# Computed values of effective electron mass and band gap for single layers

The table below contains 10 single layers, together with their effective electron mass and band gap as calculated in GPAW with LDA. The structures entering these calculations were taken from an earlier relaxation with r2SCAN.

```
crystal        electron mass (mₑ)  band gap (eV)
AlGa3In4Se2S6                 0.2          1.764
VReSe4                        0.6          0.950
Mo2TeSe2S                     0.5          1.344
Al2In2SeS3                    0.4          2.114
VReS4                         0.5          1.012
Ga2In2SeS3                    0.2          1.688
ZrHfSn2S8                     0.7          1.194
MoTeSe                        0.6          1.114
In3Se2S                       0.2          1.414
Al2TeS                        0.5          1.204
```

Among these crystals, the band gap of Al2In2SeS3 is the largest, at 2.114 eV. That of VReSe4 is the smallest, at 0.950 eV. Crystals with a larger band gap tend to have a smaller effective electron mass. An exception is found in Al2In2SeS3 and Ga2In2SeS3: although the band gap of Al2In2SeS3 is larger (2.114 eV against 1.688 eV), its effective electron mass is larger than that of Ga2In2SeS3 (0.4 mₑ against 0.2 mₑ). Separating the 4 crystals that contain indium from the rest gives a mean band gap of 1.745 eV for the former and 1.136 eV for the latter.